We calculate the distance to the site's neighbours and gap between filled and empty levels of 9 point defects in crystals that contain oxygen. We use r2SCAN and run the calculations in the unnamed code. The table below shows the results.

\begin{tabular}{lrrrr}
\hline
crystal & crystal structure & defect & mean distance to neighbours (Å) & gap between filled and empty levels (eV) \\
\hline
ZnAg2SiO4 & Pc & Cl-doped, cell of 32 atoms & 2.2035 & 0.0 \\
Ca2Ga2O5 & Ima2 & Pb-doped, cell of 36 atoms & 2.2438 & 0.0 \\
BaSrHfTiO6 & F-43m & Y-doped, cell of 40 atoms & 2.7335 & 0.0 \\
Ba5Ta4O15 & P-3m1 & Br-doped, cell of 24 atoms & 2.5638 & 0.0 \\
MgO2 & Pa-3 & Te-doped, cell of 48 atoms & 2.1646 & 0.1 \\
TiO2 & I4\_1/amd & Ag-doped, cell of 30 atoms & 2.0432 & 0.6 \\
NbSbO4 & Pna2\_1 & 25\% Sn & 2.1770 & 0.7 \\
Si2N2O & Cmc2\_1 & 25\% Ru & 1.9256 & 1.1 \\
ScNbO4 & P2/c & 25\% V & 1.9157 & 2.8 \\
\hline
\end{tabular}

Si2N2O with 25% Ru and ScNbO4 with 25% V have nearly the same distance to the site's neighbours, 1.9256 Å and 1.9157 Å. Their gap between filled and empty levels differs clearly: 1.1 eV against 2.8 eV. The distance to the site's neighbours and the gap between filled and empty levels tend to move in opposite directions. A larger distance to the site's neighbours usually goes with a smaller gap between filled and empty levels. An exception is NbSbO4 with 25% Sn against Te-doped MgO2: NbSbO4 with 25% Sn has the larger distance to the site's neighbours of the two (2.1770 Å against 2.1646 Å), yet its gap between filled and empty levels of 0.7 eV is larger than that of Te-doped MgO2 (0.1 eV).